Calculated Poisson's ratio and bulk modulus of crystals that contain arsenic

We calculated the Poisson's ratio and bulk modulus of 11 crystals that contain arsenic with MACE-MPA-0, using MACE, and collected the results in the table.

```
crystal,structure,Poisson's ratio,bulk modulus (GPa)
Al2Ga6As7N,P3m1,0.3307,73.2
InAs,rock salt,0.3139,63.2
ScAs,rock salt,0.2252,83.3
Ni6AsP2,P-6,0.3885,174.2
CaZn2SbAs,P3m1,0.3113,48.5
Al3As2P,Cmc2_1,0.3165,85.7
Zr10SiSb6As,P-31m,0.2578,127.0
Cd2AsI,R-3m,0.4241,38.1
Li5ZrAs2N,P4/mmm,0.2382,64.3
TiMnAsP,P3m1,0.1621,62.2
GaIn5As5N,Cm,0.3222,56.5
```

Ni6AsP2 has the highest bulk modulus, 174.2 GPa, and Cd2AsI the lowest, 38.1 GPa. Sorting by Poisson's ratio does not sort the crystals by bulk modulus in any clear way, so the two seem unrelated in this table. Averaged over the 3 crystals that contain phosphorus, the bulk modulus is 107.4 GPa. The remaining crystals average 69.3 GPa.